Calculated shear modulus, bulk modulus, mean nearest-neighbour distance and density of crystals that contain copper

Each row gives shear modulus, bulk modulus, mean nearest-neighbour distance and density for one of 18 crystals that contain copper. The values come from SevenNet-0+D3(BJ) calculations in SevenNet.

| crystal | shear modulus (GPa) | bulk modulus (GPa) | mean nearest-neighbour distance (Å) | density (g/cm³) |
|---|---|---|---|---|
| LiTa2CuO6 (R-3) | 71.88 | 181 | 1.99 | 8.032 |
| TaCuO3 (R-3c) | 60.15 | 218 | 1.99 | 8.724 |
| AlGaCu2O4 (C2/m) | 57.92 | 170 | 1.89 | 5.671 |
| AlGaCu2O4 (P-3m1) | 56.98 | 173 | 1.89 | 5.674 |
| NbCuO3 (R-3c) | 51.55 | 210 | 1.99 | 6.036 |
| BaSrCuO3 (Imm2) | 46.17 | 94 | 2.17 | 5.867 |
| AlInCu2O4 (Imm2) | 43.45 | 148 | 1.90 | 5.779 |
| ScGa2Cu3O6 (C2/m) | 40.85 | 142 | 1.90 | 5.588 |
| AlInCu2O4 (P2/m) | 40.80 | 148 | 1.90 | 5.788 |
| ScGaCu2O4 (P-3m1) | 36.11 | 138 | 1.90 | 5.325 |
| CuSiH12N2O6 (P-1) | 25.74 | 48 | 1.09 | 2.588 |
| GaCuO2 (Pna2_1) | 25.33 | 101 | 1.89 | 5.769 |
| YIn2Cu3O6 (C2/m) | 21.28 | 127 | 1.93 | 5.820 |
| Y2Cu3BiO6 (C2/m) | 19.95 | 115 | 1.94 | 5.837 |
| Y2InCu3O6 (C2/m) | 17.97 | 118 | 1.93 | 5.375 |
| In4Cu3AgS8 (C2) | 14.12 | 62 | 2.33 | 4.862 |
| Cu2WP2Cl2 (Fmm2) | 13.83 | 24 | 2.28 | 4.813 |
| CuPbH12N2O6 (P-1) | 13.35 | 37 | 1.11 | 3.829 |

- TaCuO3 and CuSiH12N2O6 mark the two ends of the density range. The value is 8.724 g/cm³ for TaCuO3 and 2.588 g/cm³ for CuSiH12N2O6.
- Crystals with a higher bulk modulus mostly have a higher density as well.
- The tendency does not hold for AlGaCu2O4 (C2/m) and BaSrCuO3. Here AlGaCu2O4 (C2/m) has the higher bulk modulus, 170 GPa against 94 GPa, but a lower density, 5.671 g/cm³ against 5.867 g/cm³.
- AlGaCu2O4 (P-3m1) is another exception. It has the higher bulk modulus (173 GPa against 115 GPa for Y2Cu3BiO6), but its density is lower: 5.674 g/cm³ against 5.837 g/cm³.